## Calculated formation energy, elastic constant C13, elastic constant C44 and transverse speed of sound for crystals of space group I-42m that contain sulfur

Below are the formation energy, elastic constant C13, elastic constant C44 and transverse speed of sound for 10 crystals of space group I-42m that contain sulfur. All values were calculated with PET-MAD-S 1.6 using UPET.

```
crystal    formation energy (eV/atom)  C13 (GPa)  C44 (GPa)  transverse speed of sound (km/s)
TaCu3S4                       -0.6697         73       26.1                              1.90
Be2AlCuS4                     -1.1038         70       64.9                              3.97
Be2InCuS4                     -0.9221         68       54.5                              3.24
Cu2HgPbS4                     -0.3101         57       28.7                              1.83
CdAg2SiS4                     -0.5846         51       21.2                              1.93
BeAg2GeS4                     -0.5232         51       29.8                              2.44
BeAg2PbS4                     -0.4361         49       26.0                              1.88
LiCu2SbS4                     -0.5669         49       32.9                              2.43
KMg2GaS4                      -1.3908         37       22.1                              2.56
TiAg4S4                       -0.5778         33        7.2                              1.66
```

A higher formation energy mostly goes with a lower transverse speed of sound in this table. Against this tendency, BeAg2GeS4 has a higher formation energy than TaCu3S4 (-0.5232 eV/atom against -0.6697 eV/atom) and still a higher transverse speed of sound (2.44 km/s against 1.90 km/s). For the formation energy, the extremes are Cu2HgPbS4 at -0.3101 eV/atom and KMg2GaS4 at -1.3908 eV/atom. A mean formation energy of -0.5304 eV/atom is found for the 4 crystals that contain silver, and one of -0.8272 eV/atom for the others.